Here we collect 13 crystals that contain selenium. For each, the effective hole mass and band gap were calculated with PBE, using CP2K 2026.2. We take the crystal structures as relaxed earlier with PBEsol.

| crystal | structure | hole mass (mₑ) | band gap (eV) |
|---|---|---|---|
| Cd6Te5Se | P3m1 | 0.2 | 0.5 |
| ZnCdTeSe | P3m1 | 0.2 | 0.8 |
| Zn2SeS | P-4m2 | 0.3 | 1.6 |
| MgZn5Se6 | R3 | 0.3 | 1.5 |
| CdPbSe2 | Pmn2_1 | 0.3 | 0.6 |
| Mg3Cd4HgSe4S4 | P3m1 | 0.4 | 1.2 |
| Sr4SeS3 | Pm-3m | 0.5 | 2.3 |
| NaLiY2Se4 | C2/m | 0.5 | 1.7 |
| TaAg3Se4 | P-43m | 0.6 | 1.6 |
| Y3BiSe2O4 | Amm2 | 0.7 | 1.8 |
| Ta2Te2Se9 | Fdd2 | 0.8 | 0.4 |
| Y3BiSeSO4 | Amm2 | 1.3 | 2.1 |
| Cu2SeSO8 | Amm2 | 1.8 | 0.5 |

The mean effective hole mass is 1.3 mₑ among the 3 crystals that contain oxygen and 0.4 mₑ among the rest. The band gap does not follow the effective hole mass in any clear way across this table.